# Computed values of volume per atom, density and band gap for crystals of space group P1 that contain cadmium

The following table gives the calculated volume per atom, density and band gap of 12 crystals of space group P1 that contain cadmium. The calculations were carried out with PBEsol in the unnamed plane-wave code.

| crystal | volume per atom (Å³) | density (g/cm³) | band gap (eV) |
|---|---|---|---|
| ZnBe2Cd3S6 | 19.7 | 4.3 | 1.91 |
| Cd2SiGeAs3P | 23.6 | 5.1 | 0.44 |
| MgZnCd2Te3Se | 30.6 | 5.3 | 1.05 |
| Zn4Cd8Te4SeS7 | 25.9 | 5.3 | 0.68 |
| ZnBe2Cd3Se6 | 22.9 | 5.4 | 1.26 |
| ZnBe2Cd3Te6 | 28.6 | 5.7 | 1.35 |
| MgZnCd6Hg2Se10 | 27.4 | 5.9 | 0.33 |
| ZnBe2Cd3O6 | 11.6 | 6.2 | 0.67 |
| Mg2In3Cd3 | 22.2 | 6.8 | 0.00 |
| MgZnIn3Cd3 | 21.6 | 7.4 | 0.00 |
| MgZn3In6Cd6 | 21.6 | 7.6 | 0.00 |
| Zn2In3Cd3 | 21.3 | 7.9 | 0.00 |

The mean band gap is 1.30 eV among the 4 crystals that contain beryllium and 0.31 eV among the remaining ones. As a rule, though not without exceptions, the crystals with the larger band gaps are those with the lower densities. An exception is provided by ZnBe2Cd3Te6 and Cd2SiGeAs3P. The band gap is larger for ZnBe2Cd3Te6, at 1.35 eV compared with 0.44 eV, yet the density of ZnBe2Cd3Te6 is higher, at 5.7 g/cm³ compared with 5.1 g/cm³.